For 10 point defects in crystals that contain magnesium, the maximum gap near the Fermi level, change in volume per atom and distance to the site's neighbours given here were calculated with PBE, using the unnamed code.

| crystal | crystal structure | defect | max. gap near the Fermi level (eV) | change in volume (%) | mean distance to neighbours (Å) |
|---|---|---|---|---|---|
| MgRh2O4 | spinel | In-doped, cell of 56 atoms | 0.2 | 1.41 | 2.16 |
| Mg3SbAs | Pmm2 | Na-doped, cell of 30 atoms | 0.3 | 0.20 | 3.07 |
| MgZn3O4 | Cm | Sn-doped, cell of 32 atoms | 0.5 | 3.18 | 2.22 |
| MgZn4O5 | R3m | 8.33% Ga | 0.7 | 0.75 | 1.91 |
| Mg2Zn3O5 | R3m | 6.67% F | 0.8 | 2.42 | 2.20 |
| Mg2ZnCdO4 | Cm | La-doped, cell of 32 atoms | 1.0 | 4.34 | 2.29 |
| MgS | rock salt | As-doped, cell of 54 atoms | 2.0 | 0.80 | 2.68 |
| Mg3ZnO4 | P2/m | Ga-doped, cell of 32 atoms | 2.2 | 1.62 | 2.13 |
| MgZnSi2N4 | P2_1 | S-doped, cell of 32 atoms | 2.9 | 5.05 | 2.22 |
| MgGeO3 | R-3 | Ga-doped, cell of 40 atoms | 3.1 | 1.47 | 2.11 |

No consistent relation between the maximum gap near the Fermi level and the distance to the site's neighbours can be seen in these data.